### Minimum direct gaps for a set of crystals that contain potassium

The minimum direct gaps in this table were calculated for 8 crystals that contain potassium with PBE. The calculations were run in CP2K. Structural relaxation had been done earlier, with LDA. The mean atomic mass is included for comparison. It follows from the formula and was not calculated.

| crystal | structure | minimum direct gap (eV) | mean atomic mass (u) |
|---|---|---|---|
| K2Se | antifluorite | 2.564 | 52 |
| KLaTi2O6 | P4/mmm | 2.075 | 37 |
| K2TaNbO6 | R3m | 1.974 | 45 |
| K2PtS2 | Immm | 1.918 | 67 |
| K2TaNbO6 | R-3m | 1.781 | 45 |
| K2Ge2Se5 | C2/c | 1.234 | 69 |
| K2Pb2Se5 | C2/c | 1.144 | 99 |
| K2Sn2Se5 | C2/c | 1.085 | 79 |

- Where the mean atomic mass is higher, the minimum direct gap is mostly smaller.
- For K2Se (mean atomic mass 52 u, minimum direct gap 2.564 eV) and K2TaNbO6 (R3m) (mean atomic mass 45 u, minimum direct gap 1.974 eV), the tendency fails: the higher mean atomic mass belongs to K2Se, yet its minimum direct gap is larger.
- Among these crystals, K2Se has the largest minimum direct gap, at 2.564 eV, and K2Sn2Se5 the smallest, at 1.085 eV.
- For K2Ge2Se5 1.234 eV, K2Sn2Se5 1.085 eV, K2Pb2Se5 1.144 eV, where a single element moves down its group, the minimum direct gap goes up at some steps and down at others.